Below are the maximum zone-centre phonon frequency without LO shift, elastic constant C11 and bulk modulus of 11 crystals that contain iron. We calculated them with SevenNet-0, using SevenNet 0.13.0.

| crystal | structure | max. phonon at Γ, no LO shift (cm⁻¹) | C11 (GPa) | bulk modulus (GPa) |
|---|---|---|---|---|
| Fe2ReSi | Heusler | 232.9 | 323.18 | 301.1 |
| Fe8CoNi3 | P-3m1 | 382.9 | 388.36 | 259.6 |
| TaFe8W3 | P3m1 | 389.6 | 355.41 | 241.9 |
| FeNi6Pt | P4/mmm | 254.8 | 254.67 | 211.3 |
| FeNiPt | P3m1 | 301.1 | 324.68 | 206.4 |
| VFeC | P3m1 | 531.3 | 293.21 | 202.3 |
| Fe2Co3Pd3 | R-3m | 227.6 | 268.97 | 188.6 |
| Fe13Si3 | Pm-3m | 337.5 | 197.57 | 173.9 |
| Ti4CrFe2Cu | R3m | 250.2 | 203.14 | 155.5 |
| Fe2Co2Ni | R3m | 309.2 | 173.34 | 104.4 |
| FeCo3Ni3 | R3m | 311.2 | 145.15 | 68.0 |

The bulk modulus ranges from 68.0 GPa for FeCo3Ni3 to 301.1 GPa for Fe2ReSi. Crystals with a higher elastic constant C11 tend to have a higher bulk modulus as well. The rule is not strict.

TaFe8W3 and Fe2ReSi break the pattern. With 355.41 GPa against 323.18 GPa, TaFe8W3 has the higher elastic constant C11. Its bulk modulus of 241.9 GPa is lower than the 301.1 GPa of Fe2ReSi. The same happens with VFeC and FeNi6Pt. Of the two, VFeC has the higher elastic constant C11: 293.21 GPa as against 254.67 GPa. But the bulk modulus of VFeC is lower than that of FeNi6Pt, at 202.3 GPa as against 211.3 GPa. With 323.18 GPa and 324.68 GPa, Fe2ReSi and FeNiPt are nearly level in elastic constant C11. In bulk modulus they differ clearly: 301.1 GPa against 206.4 GPa.